Outward shift of the neighbours and maximum shift of a host atom of point defects in crystals that contain silicon

The table below lists the outward shift of the neighbours and maximum shift of a host atom of 11 point defects in crystals that contain silicon, all calculated with CHGNet 0.3.0 in the chgnet package.

\begin{tabular}{lrrrr}
\hline
crystal & crystal structure & defect & mean outward shift of neighbours (Å) & max. shift of a host atom (Å) \\
\hline
Si9Ge & Cm & Si vacancy (site 6 of 9), cell of 29 atoms & -0.60 & 2.323 \\
Si5Sn & Fmm2 & Sn vacancy (site 1 of 2), cell of 35 atoms & -0.33 & 0.688 \\
Si2Sn & Pm & Si vacancy (site 3 of 8), cell of 23 atoms & -0.07 & 0.187 \\
SiGe & zinc blende & Si-on-Ge antisite, cell of 54 atoms & -0.06 & 0.057 \\
CrSi2 & P6\_222 & Cr vacancy, cell of 26 atoms & -0.01 & 0.088 \\
MnSi & P2\_13 & Si-on-Mn antisite, cell of 32 atoms & 0.02 & 0.143 \\
NaAlSi2O6 & C2/c & Na vacancy, cell of 39 atoms & 0.04 & 0.114 \\
Si & R-3m & Si vacancy, +1\% biaxial strain in the (111) plane, cell of 31 atoms & 0.06 & 0.066 \\
Si4GeSnN8 & Pm & Ge-on-Si antisite (site 2 of 4), cell of 28 atoms & 0.08 & 0.092 \\
Si2GeSnO8 & Cmmm & Si vacancy, cell of 23 atoms & 0.11 & 0.225 \\
Pt2Si3Sn2C3 & P3m1 & C vacancy (next to 1 Si), cell of 39 atoms & 0.22 & 0.221 \\
\hline
\end{tabular}

The maximum shift of a host atom does not follow the outward shift of the neighbours in any evident way here. Of all the crystals listed, the Si vacancy in Si9Ge has the largest maximum shift of a host atom (2.323 Å) and the Si-on-Ge antisite in SiGe the smallest (0.057 Å).